We calculate the lattice parameter a and density of states near the Fermi level of 12 crystals of space group P6/mmm that contain boron with PBEsol, using ABINIT, and collect the results below.

```
crystal	a (Å)	DOS within 0.2 eV of the Fermi level (states/eV per atom)
MoB2	3.019	0.49
VB2	2.983	0.39
NbB2	3.096	0.33
YB2	3.275	0.32
TaB2	3.086	0.32
ScB2	3.127	0.31
LuB2	3.211	0.29
MgB2	3.064	0.23
TiB2	3.019	0.13
AlB2	3.000	0.12
ZrB2	3.156	0.10
HfB2	3.129	0.10
```

In this set the density of states near the Fermi level does not follow the lattice parameter a in any clear way. Down the group, the lattice parameter a rises at some steps and falls at others: VB2 2.983 Å, NbB2 3.096 Å, TaB2 3.086 Å.